## Calculated work function, surface energy, net spin moment per atom and mean nearest-neighbour distance of films that contain iron

Listed here are 14 films that contain iron together with their work function, surface energy, net spin moment per atom and mean nearest-neighbour distance, each value having been calculated at the PBEsol level in Quantum ESPRESSO 7.5.

| crystal | crystal structure | film | work function (eV) | surface energy (J/m²) | net moment per atom (μB) | mean nearest-neighbour distance (Å) |
|---|---|---|---|---|---|---|
| Li2FeCoO4(010) | C2/m | 4.2 Å | 4.342 | 1.63 | 0.7 | 1.87 |
| FeNiB2(110) | Amm2 | 5.2 Å | 5.389 | 2.38 | 0.2 | 1.92 |
| SrFe2O3(100) | Cmmm | 7.7 Å | 3.062 | 0.84 | 1.0 | 1.99 |
| FeCo2NiB2(110) | Fmm2 | 7.2 Å | 4.708 | 2.83 | 0.8 | 2.02 |
| FeCoP(001) | Pnma | 9.7 Å | 4.630 | 2.42 | 0.7 | 2.17 |
| Fe3Ni2(0001) | R-3m | 8.1 Å | 3.928 | 2.60 | 2.0 | 2.32 |
| FeCo(110) | CsCl type | 5.9 Å | 5.017 | 2.69 | 2.3 | 2.39 |
| CrFe2(001) | Fmmm | 17.8 Å | 4.870 | 2.94 | 1.3 | 2.40 |
| FeCu(11-20) | R-3m | 8.7 Å | 4.359 | 2.27 | 1.3 | 2.42 |
| Fe3Pd(110) | Fm-3m | 4.1 Å | 4.748 | 2.10 | 2.3 | 2.42 |
| FeCo5(001) | P2/m | 18.1 Å | 5.228 | 2.51 | 1.8 | 2.43 |
| MnFe2Ni3(001) | P2/m | 18.2 Å | 5.020 | 2.51 | 1.6 | 2.44 |
| Mn2FeSn(100) | Ama2 | 4.2 Å | 4.501 | 1.66 | 2.3 | 2.52 |
| FePt(110) | P4/mmm | 7.6 Å | 5.080 | 2.60 | 1.7 | 2.61 |

A larger net spin moment per atom is usually accompanied by a larger mean nearest-neighbour distance in this table. An exception is FeCo(110) compared with MnFe2Ni3(001). Its net spin moment per atom is larger: 2.3 μB versus 1.6 μB. Its mean nearest-neighbour distance is smaller: 2.39 Å versus 2.44 Å. A further counterexample is provided by Fe3Pd(110) and FePt(110). Although the net spin moment per atom of Fe3Pd(110) is larger (2.3 μB against 1.7 μB), its mean nearest-neighbour distance is smaller, at 2.42 Å as opposed to 2.61 Å for FePt(110).